### Volume per atom, density of states near the Fermi level and density of crystals of space group Cm

The volume per atom, density of states near the Fermi level and density given below for 11 crystals of space group Cm were obtained from r2SCAN calculations performed with VASP. We note that the mean atomic mass follows from the composition and was not computed.

| crystal | volume per atom (Å³) | DOS within 0.2 eV of the Fermi level (states/eV per atom) | density (g/cm³) | mean atomic mass (u) |
|---|---|---|---|---|
| Al4SbN3 | 14.8 | 0.234 | 3.799 | 34 |
| Si3GeC6 | 9.8 | 0.083 | 3.879 | 23 |
| Si2GeSnC2 | 15.2 | 0.050 | 4.946 | 45 |
| AlB3Sb2N2 | 13.1 | 0.197 | 5.250 | 41 |
| Ti2SiGe3 | 17.7 | 0.514 | 5.342 | 57 |
| WMoP3N | 13.3 | 0.166 | 8.046 | 64 |
| Hf5Se3S | 20.7 | 0.430 | 10.370 | 129 |
| W2Si3Ge | 13.8 | 0.082 | 10.498 | 87 |
| InPtRuSb | 19.3 | 0.413 | 11.456 | 133 |
| Ta5NbN3 | 13.4 | 0.333 | 14.364 | 116 |
| TaW3Mo2 | 16.2 | 0.379 | 15.828 | 154 |

Across the table, the density of states near the Fermi level is highest for Ti2SiGe3 (0.514 states/eV per atom) and lowest for Si2GeSnC2 (0.050 states/eV per atom). Crystals with a larger volume per atom generally also have a higher density of states near the Fermi level, although the trend is not without exceptions. A comparison of Si2GeSnC2 and AlB3Sb2N2 runs against this tendency. Si2GeSnC2 has the larger volume per atom of the two (15.2 Å³ against 13.1 Å³), while its density of states near the Fermi level (0.050 states/eV per atom) is lower than that of AlB3Sb2N2 (0.197 states/eV per atom).